Calculated density of states near the Fermi level and Fermi velocity, crystals that contain silver

This entry records the density of states near the Fermi level and Fermi velocity of 18 crystals that contain silver. The values came from r2SCAN calculations run in GPAW 26.7.0. Before these runs, the structures had been relaxed using PBE. The column for mean atomic mass came from the chemical formula alone, not from any calculation.

| crystal | structure | mean atomic mass (u) | DOS within 0.2 eV of the Fermi level (states/eV per atom) | mean Fermi velocity (×10⁵ m/s) |
|---|---|---|---|---|
| AlAg | WC type | 67.43 | 0.231 | 10.397 |
| InAgSO | P3m1 | 67.69 | 0.390 | 2.811 |
| CaAg | Cmcm | 73.97 | 0.557 | 5.652 |
| Sc2AgSn | F-43m | 79.12 | 1.565 | 1.592 |
| CoAg | WC type | 83.40 | 0.503 | 5.513 |
| Ni2AgSn | F-43m | 85.99 | 0.605 | 5.911 |
| ScAg2 | I4/mmm | 86.90 | 0.377 | 5.491 |
| AgSe | zinc blende | 93.42 | 0.924 | 4.900 |
| VAg3 | Cu3Au type | 93.64 | 0.464 | 3.836 |
| ScInAg2 | Heusler | 93.88 | 0.377 | 6.435 |
| Sc2AgAu | Heusler | 98.69 | 0.671 | 4.819 |
| CuAg2Sn | Heusler | 99.50 | 0.217 | 12.127 |
| YAg2 | I4/mmm | 101.55 | 0.387 | 5.997 |
| Ag3Sn | Cu3Au type | 110.58 | 0.299 | 11.876 |
| AgInTe2 | P4/mmm | 119.47 | 0.456 | 7.521 |
| LuInAg2 | Heusler | 126.38 | 0.325 | 8.091 |
| Ag2Au | CdI2 type | 137.57 | 0.263 | 13.494 |
| AgPt | P4/mmm | 151.48 | 0.519 | 6.532 |

Crystals with a higher Fermi velocity mostly had a lower density of states near the Fermi level. Against this tendency, the density of states near the Fermi level of Ni2AgSn (0.605 states/eV per atom) was higher than that of InAgSO (0.390 states/eV per atom), even though Ni2AgSn had the higher Fermi velocity (5.911 ×10⁵ m/s against 2.811 ×10⁵ m/s).

Averaged over the 4 crystals that contain scandium, the density of states near the Fermi level was 0.748 states/eV per atom, against 0.439 states/eV per atom for the rest. At the top of the range for density of states near the Fermi level stood Sc2AgSn with 1.565 states/eV per atom, and at the bottom stood CuAg2Sn with 0.217 states/eV per atom.